Results on band gap and formation energy for crystals that contain selenium

Calculations with r2SCAN in GPAW 26.7.0 have now been completed for 11 crystals that contain selenium, and the table presents the resulting band gap and formation energy.

| crystal | band gap (eV) | formation energy (eV/atom) |
|---|---|---|
| Cd4HgSe5 (Imm2) | 0.64 | −0.6593 |
| Rb2Li2SeS (P4mm) | 3.16 | −1.3877 |
| Ga2TeSe (P4/mmm) | 0.00 | 0.0543 |
| In2BiSe4 (P4/nnc) | 1.95 | −0.6101 |
| Ta2Se5 (C2/c) | 0.20 | −0.6721 |
| Mg2SeS (C2/c) | 2.87 | −1.5714 |
| Zr3HfSe8 (Amm2) | 0.72 | −1.2748 |
| Bi2Se2IBr (Pmn2_1) | 1.81 | −0.6255 |
| Mg3CdSe2S2 (Cm) | 2.81 | −1.3648 |
| Pb4TeSe2S (C2/m) | 0.74 | −0.6137 |
| ZnCd3PbTe4Se (C222) | 0.52 | −0.4937 |

The highest formation energy in the table belongs to Ga2TeSe (0.0543 eV/atom), the lowest to Mg2SeS (−1.5714 eV/atom). Where the band gap is larger, the formation energy is usually lower. The comparison of In2BiSe4 with Ta2Se5 runs against this tendency. Although the band gap of In2BiSe4 is larger, at 1.95 eV compared with 0.20 eV, its formation energy of −0.6101 eV/atom is higher than the −0.6721 eV/atom of Ta2Se5.